Computed density and elastic constant C12 across crystals of four elements

This table brings together the density and elastic constant C12 of 17 crystals of four elements. The numbers come from calculations with PBE in VASP.

| crystal | density (g/cm³) | C12 (GPa) |
|---|---|---|
| ZnCd2Te2S (P3m1) | 5.2 | 34.6 |
| Ba2LaSbO6 (Fm-3m) | 6.3 | 62.8 |
| Ba2ZrTiO6 (P4mm) | 6.0 | 85.1 |
| Ca2ZrTiO6 (P4/mmm) | 4.0 | 130.7 |
| AlGaAg2Te4 (I-4) | 5.4 | 34.0 |
| In5Sb2As2P (R3m) | 5.2 | 41.2 |
| LiMnAsO4 (I-4) | 3.4 | 39.0 |
| K2NbBiO6 (Fm-3m) | 5.6 | 46.8 |
| GaIn2Sb2As (P3m1) | 5.3 | 27.5 |
| YbNi2SiGe (I4mm) | 8.2 | 50.2 |
| ScAlCu2O4 (P-3m1) | 4.7 | 74.9 |
| CsNaHI (P4mm) | 3.1 | 5.0 |
| YAl2InN4 (P3m1) | 4.7 | 88.5 |
| K2NbSbO6 (Fm-3m) | 5.0 | 65.8 |
| KNaHI (P4mm) | 2.4 | 4.8 |
| LiPdClO6 (P312) | 4.2 | 97.5 |
| La2AlBiO6 (R-3) | 7.2 | 103.3 |

The elastic constant C12 spans from 4.8 GPa for KNaHI up to 130.7 GPa for Ca2ZrTiO6. The elastic constant C12 does not follow the density in any obvious way here. Averaged over the 9 crystals that contain oxygen, the elastic constant C12 is 78.4 GPa. For the others it is 35.7 GPa.